The data set covers 6 films with (010) faces. For each of them it gives the net spin moment per atom, surface energy and density of states near the Fermi level, calculated with PBE using GPAW 26.7.0.

| crystal | crystal structure | film | net moment per atom (μB) | surface energy (J/m²) | DOS within 0.2 eV of the Fermi level (states/eV per atom) |
|---|---|---|---|---|---|
| FeCo(010) | Cmmm | 6.1 Å | 2.261 | 2.3 | 0.81 |
| Fe3Pd(010) | Cmmm | 4.2 Å | 2.215 | 1.8 | 0.90 |
| Fe3Co2Ni(010) | Cmmm | 17.5 Å | 2.077 | 2.3 | 0.96 |
| FeNi(010) | P4/mmm | 3.6 Å | 1.845 | 2.2 | 1.34 |
| MnCuAs(010) | Pnma | 3.7 Å | 1.390 | 0.9 | 0.81 |
| FeCoB(010) | Ima2 | 7.6 Å | 1.082 | 3.1 | 0.86 |

The largest net spin moment per atom in the table belongs to FeCo(010), at 2.261 μB, and the smallest to FeCoB(010), at 1.082 μB. No clear connection between net spin moment per atom and surface energy can be seen in these data.